# Summary of ionisation energy, band gap and electron affinity across films that contain tin

Entries: 8 films that contain tin. Columns: ionisation energy, band gap and electron affinity, as calculated with PBEsol in SIESTA. Relaxation was done separately, with r2SCAN, ahead of these calculations.

\begin{tabular}{lrrrrr}
\hline
crystal & crystal structure & film & ionisation energy (eV) & band gap (eV) & electron affinity (eV) \\
\hline
NaSnP(11-20) & P6\_3mc & 5.9 Å & 3.9 & 0.98 & 2.935 \\
GeSn(10-10) & wurtzite & 3.7 Å, H-capped & 4.7 & 1.50 & 3.245 \\
SrAlSnH(11-20) & P3m1 & 8.9 Å & 3.7 & 0.43 & 3.279 \\
Sn3TeSeS(11-20) & P3m1 & 8.5 Å & 4.5 & 0.83 & 3.674 \\
BaSnS2(010) & P2\_1/c & 18.1 Å & 3.6 & 1.84 & 1.807 \\
SrSnS2(010) & P2\_1/c & 17.5 Å & 3.8 & 1.51 & 2.299 \\
Si2Ge3Sn(11-20) & P3m1 & 4.1 Å, H-capped & 4.9 & 2.09 & 2.837 \\
Ge3Sn(11-20) & R3m & 8.3 Å, H-capped & 4.3 & 0.86 & 3.471 \\
\hline
\end{tabular}

Where the band gap is larger, the electron affinity is smaller in most cases. Not every pair follows this. For GeSn(10-10) the band gap is 1.50 eV, for NaSnP(11-20) it is 0.98 eV, yet the electron affinity of GeSn(10-10), at 3.245 eV, is larger than the 2.935 eV of NaSnP(11-20). The band gap of GeSn(10-10) is 1.50 eV, that of SrSnS2(010) is 1.51 eV, nearly the same. The electron affinity is 3.245 eV for GeSn(10-10) but 2.299 eV for SrSnS2(010). The 3 crystals that contain sulfur have a mean electron affinity of 2.593 eV. The others average 3.153 eV. The electron affinity is largest for Sn3TeSeS(11-20) and smallest for BaSnS2(010), at 3.674 eV and 1.807 eV.